Minimum direct gap, lattice parameter a and density of crystals with the rock-salt structure

For 6 crystals with the rock-salt structure, we calculated the minimum direct gap, lattice parameter a and density with optB86b-vdW, using VASP. The results are collected in the following table. Unlike the other columns, the mean atomic mass is simply worked out from the formula.

```
crystal  minimum direct gap (eV)  mean atomic mass (u)   a (Å)  density (g/cm³)
ZnO                          2.2                 40.69  4.3024              6.8
KF                           6.2                 29.05  5.3263              2.6
RbF                          5.8                 52.23  5.6243              3.9
RbH                          2.9                 43.24  5.9420              2.7
CsF                          5.7                 75.95  5.9829              4.7
SrSe                         2.7                 83.30  6.2397              4.6
```

On the whole, a larger minimum direct gap tends to come with a lower density. RbF and RbH go against this tendency. With a minimum direct gap of 5.8 eV, RbF is above RbH (2.9 eV), while the density of RbF, 3.9 g/cm³, is higher than that of RbH, 2.7 g/cm³. Of all crystals here, ZnO comes out with the smallest minimum direct gap, 2.2 eV. At the other end is KF, with 6.2 eV.